Using PET-OMat-S calculations run in UPET 0.3.1, the volume per atom, maximum zone-centre phonon frequency without LO shift, density and minimum optical phonon frequency were determined for 10 crystals that contain iridium. The results are shown below.

| crystal | structure | volume per atom (Å³) | max. phonon at Γ, no LO shift (cm⁻¹) | density (g/cm³) | min. optical phonon at Γ (cm⁻¹) |
|---|---|---|---|---|---|
| TaIr | P4/mmm | 16.1 | 166.20 | 19.2 | 118 |
| TaIr5 | C2/m | 15.0 | 170.60 | 21.1 | 111 |
| Ir7Sb | Fm-3m | 15.1 | 197.56 | 20.1 | 71 |
| MnNi5Ir6 | P4/mmm | 12.7 | 274.42 | 16.3 | 46 |
| CoIrGe2 | P2_1 | 14.1 | 282.29 | 11.6 | 80 |
| ZrIrSi2 | Pmn2_1 | 15.5 | 368.64 | 9.1 | 67 |
| LaIrSi3 | I4mm | 18.3 | 372.94 | 7.5 | 112 |
| Al3CoPtIr | P4mm | 13.4 | 387.34 | 10.9 | 67 |
| IrGeP | Pmn2_1 | 16.3 | 452.15 | 10.1 | 109 |
| Ti2PtIrSi4 | Pm | 14.7 | 464.36 | 8.4 | 59 |

The two ends of the range in density are marked by TaIr5, with 21.1 g/cm³, and by LaIrSi3, with 7.5 g/cm³. Sorting the crystals by maximum zone-centre phonon frequency without LO shift reveals a general tendency for the density to be lower where the maximum zone-centre phonon frequency without LO shift is higher.

Comparing Al3CoPtIr with ZrIrSi2 shows a departure from the tendency: Al3CoPtIr has the higher maximum zone-centre phonon frequency without LO shift (387.34 cm⁻¹ versus 368.64 cm⁻¹) but the higher density (10.9 g/cm³ versus 9.1 g/cm³). For the 3 crystals that contain silicon, the density averages 8.3 g/cm³. The remaining entries average 15.6 g/cm³.